The table below lists the longitudinal speed of sound and elastic constant C13 of 17 crystals of two elements, all calculated with MACE-MPA-0 in MACE 0.3.16.

```
crystal	longitudinal speed of sound (km/s)	C13 (GPa)
Ta2Ag (CdI2 type)	3.5	77.5
WO3 (P4/nmm)	6.7	83.9
Ge4Sn (R3m)	4.4	38.2
CoCu (NiAs type)	5.5	78.2
PtPb (NiAs type)	2.8	56.7
Ge9Sn (R3m)	4.7	39.2
ZrS (WC type)	7.5	145.0
MnFe7 (P-6m2)	6.1	109.2
ZnCl2 (I-42d)	2.3	7.3
InAs (wurtzite)	3.9	29.1
Ta2Ni3 (P4/nmm)	4.7	129.0
V13Cu3 (P4/mmm)	5.8	135.2
InSb (wurtzite)	3.4	21.8
CoCl2 (I-42d)	2.3	6.7
VCo3 (I4/mmm)	6.5	171.8
Y2O3 (P-3m1)	6.2	102.0
MoSi2 (I4/mmm)	8.8	104.7
```

Crystals with a higher elastic constant C13 tend to have a higher longitudinal speed of sound as well. An exception is Ta2Ni3: its elastic constant C13 (129.0 GPa) is higher than that of WO3 (83.9 GPa), yet its longitudinal speed of sound, 4.7 km/s, is lower than that of WO3 (6.7 km/s).